### Results for point defects in crystals that contain sodium: outward shift of the neighbours, defect formation energy and maximum shift of a host atom

The table lists outward shift of the neighbours, defect formation energy and maximum shift of a host atom for 7 point defects in crystals that contain sodium, calculated with SevenNet-l3i5 in SevenNet 0.13.0.

| crystal | crystal structure | defect | mean outward shift of neighbours (Å) | defect formation energy (eV) | max. shift of a host atom (Å) |
|---|---|---|---|---|---|
| Ba3NaN | P6_3/mmc | N vacancy, cell of 29 atoms | 0.339 | 1.636 | 0.349 |
| Na2Li2TeSe | R3m | Se vacancy, cell of 23 atoms | 0.309 | 2.942 | 0.618 |
| NaMgF3 | Pnma | F vacancy (4-fold site), cell of 39 atoms | 0.178 | 5.564 | 0.210 |
| KNa2AuO2 | Pnnm | K vacancy, cell of 23 atoms | 0.138 | 1.761 | 0.164 |
| NaBr | rock salt | Na vacancy, cell of 31 atoms | 0.107 | 3.116 | 0.111 |
| BaNaCeAsO6 | F-43m | Na-on-Ce antisite, cell of 40 atoms | 0.067 | 9.050 | 0.386 |
| NaGaO2 | R-3m | O vacancy, cell of 27 atoms | -0.051 | 5.573 | 0.054 |

Of all entries, the Na-on-Ce antisite in BaNaCeAsO6 shows the highest defect formation energy (9.050 eV) and the N vacancy in Ba3NaN the lowest (1.636 eV). Where the defect formation energy is higher, the outward shift of the neighbours is usually smaller. The tendency does not hold for the Se vacancy in Na2Li2TeSe compared with the K vacancy in KNa2AuO2. With defect formation energy values of 2.942 eV and 1.761 eV, their outward shifts of the neighbours are 0.309 Å and 0.138 Å, so the outward shift of the neighbours of the Se vacancy in Na2Li2TeSe is larger.

Each defect is neutral, and the reference for its energy is the pure elements with which atoms are exchanged.